# Work function and mean nearest-neighbour distance for a set of films that contain silver

For 15 films that contain silver, the table gives the work function and mean nearest-neighbour distance. The calculations used PBE as implemented in SIESTA.

```json
[
  {"crystal": "Li2Ag(11-20)", "crystal structure": "R3m", "film": "5.9 Å", "work function (eV)": 2.558, "mean nearest-neighbour distance (Å)": 2.649},
  {"crystal": "Li10Cd5Ag3Au2(100)", "crystal structure": "–", "film": "11 Å, Au at the surface", "work function (eV)": 3.452, "mean nearest-neighbour distance (Å)": 2.744},
  {"crystal": "Mg15Cd2Ag3(0001)", "crystal structure": "–", "film": "12 Å, Cd at the surface", "work function (eV)": 3.515, "mean nearest-neighbour distance (Å)": 3.025},
  {"crystal": "Zn3Cd2Ag(11-20)", "crystal structure": "–", "film": "9 Å, Ag at the surface", "work function (eV)": 3.674, "mean nearest-neighbour distance (Å)": 2.688},
  {"crystal": "AlAg(11-20)", "crystal structure": "R-3m", "film": "5.9 Å", "work function (eV)": 3.775, "mean nearest-neighbour distance (Å)": 2.694},
  {"crystal": "Ag2Au3Hg(11-20)", "crystal structure": "–", "film": "9 Å, Hg at the surface", "work function (eV)": 3.807, "mean nearest-neighbour distance (Å)": 2.867},
  {"crystal": "Al4Cu2AgPd(110)", "crystal structure": "–", "film": "8 Å, Pd at the surface", "work function (eV)": 4.242, "mean nearest-neighbour distance (Å)": 2.586},
  {"crystal": "Ag3Sn(100)", "crystal structure": "Pmmn", "film": "9.8 Å", "work function (eV)": 4.324, "mean nearest-neighbour distance (Å)": 2.980},
  {"crystal": "RbBaAg2O4(001)", "crystal structure": "–", "film": "9 Å, Rb at the surface", "work function (eV)": 4.437, "mean nearest-neighbour distance (Å)": 2.203},
  {"crystal": "AgAuPdSn(11-20)", "crystal structure": "–", "film": "8 Å, Ag at the surface", "work function (eV)": 4.526, "mean nearest-neighbour distance (Å)": 2.782},
  {"crystal": "AgIrRu2(110)", "crystal structure": "–", "film": "8 Å, Ag at the surface", "work function (eV)": 4.657, "mean nearest-neighbour distance (Å)": 2.630},
  {"crystal": "Cu3Ag2(111)", "crystal structure": "–", "film": "10 Å, Ag at the surface", "work function (eV)": 4.704, "mean nearest-neighbour distance (Å)": 2.522},
  {"crystal": "LiGaAgPTe(110)", "crystal structure": "–", "film": "10 Å, Ag at the surface", "work function (eV)": 4.858, "mean nearest-neighbour distance (Å)": 2.559},
  {"crystal": "AgAu(0001)", "crystal structure": "–", "film": "10 Å, Au at the surface", "work function (eV)": 4.963, "mean nearest-neighbour distance (Å)": 2.865},
  {"crystal": "AgAu2(0001)", "crystal structure": "–", "film": "7 Å, Au at the surface", "work function (eV)": 5.158, "mean nearest-neighbour distance (Å)": 2.852}
]
```

- The mean nearest-neighbour distance and the work function show no clear relation in this table.
- Ag2Au3Hg(11-20) and AgAu(0001) are close in mean nearest-neighbour distance (2.867 Å, 2.865 Å) but not in work function (3.807 eV, 4.963 eV).
- The mean nearest-neighbour distance is largest for Mg15Cd2Ag3(0001) and smallest for RbBaAg2O4(001).